Shear modulus and Debye temperature, crystals of space group Pnma

The table lists shear modulus and Debye temperature for 7 crystals of space group Pnma, calculated with PBEsol in the unnamed code.

| crystal | shear modulus (GPa) | elastic Debye temperature (K) |
|---|---|---|
| Al2Ru | 88 | 520.51 |
| Y2O3 | 74 | 504.35 |
| IrGe | 63 | 283.58 |
| GaIr | 50 | 252.97 |
| TiO2 | 25 | 399.08 |
| Ca3GeS | 22 | 313.56 |
| TlAgS | 13 | 146.32 |

The highest shear modulus belongs to Al2Ru (88 GPa), the lowest shear modulus to TlAgS (13 GPa). On the whole, Debye temperature follows shear modulus: the higher the shear modulus, the higher the Debye temperature, with exceptions. IrGe and TiO2 go against this: IrGe has the higher shear modulus (63 GPa against 25 GPa) but the lower Debye temperature (283.58 K against 399.08 K).